## Calculated minimum optical phonon frequency, maximum zone-centre phonon frequency without LO shift and mean nearest-neighbour distance of crystals of space group Fm-3m that contain tungsten

Calculations with the unnamed plane-wave code at the PBEsol level furnish the minimum optical phonon frequency, maximum zone-centre phonon frequency without LO shift and mean nearest-neighbour distance of the 6 crystals of space group Fm-3m that contain tungsten collected in the following table.

```json
[
  {"crystal": "Ta3W", "min. optical phonon at Γ (cm⁻¹)": 150, "max. phonon at Γ, no LO shift (cm⁻¹)": 184, "mean nearest-neighbour distance (Å)": 2.8084},
  {"crystal": "Nb3W", "min. optical phonon at Γ (cm⁻¹)": 165, "max. phonon at Γ, no LO shift (cm⁻¹)": 237, "mean nearest-neighbour distance (Å)": 2.8019},
  {"crystal": "V3W", "min. optical phonon at Γ (cm⁻¹)": 207, "max. phonon at Γ, no LO shift (cm⁻¹)": 287, "mean nearest-neighbour distance (Å)": 2.6046},
  {"crystal": "WMo3", "min. optical phonon at Γ (cm⁻¹)": 177, "max. phonon at Γ, no LO shift (cm⁻¹)": 228, "mean nearest-neighbour distance (Å)": 2.7160},
  {"crystal": "Cs2WI6", "min. optical phonon at Γ (cm⁻¹)": 28, "max. phonon at Γ, no LO shift (cm⁻¹)": 164, "mean nearest-neighbour distance (Å)": 3.0051},
  {"crystal": "Ba2ZnWO6", "min. optical phonon at Γ (cm⁻¹)": 106, "max. phonon at Γ, no LO shift (cm⁻¹)": 808, "mean nearest-neighbour distance (Å)": 2.1309}
]
```

Of the crystals in the table, Cs2WI6 has the largest mean nearest-neighbour distance, at 3.0051 Å, and Ba2ZnWO6 the smallest, at 2.1309 Å. In most cases, the crystal with the higher maximum zone-centre phonon frequency without LO shift of a given pair is the one with the smaller mean nearest-neighbour distance.

Compare Nb3W with WMo3: the maximum zone-centre phonon frequency without LO shift is higher for Nb3W (237 cm⁻¹, against 228 cm⁻¹), whereas the mean nearest-neighbour distance is larger (2.8019 Å, against 2.7160 Å). A steady rise in mean nearest-neighbour distance is seen in the series V3W 2.6046 Å, Nb3W 2.8019 Å, Ta3W 2.8084 Å, where only one element changes, moving down its group.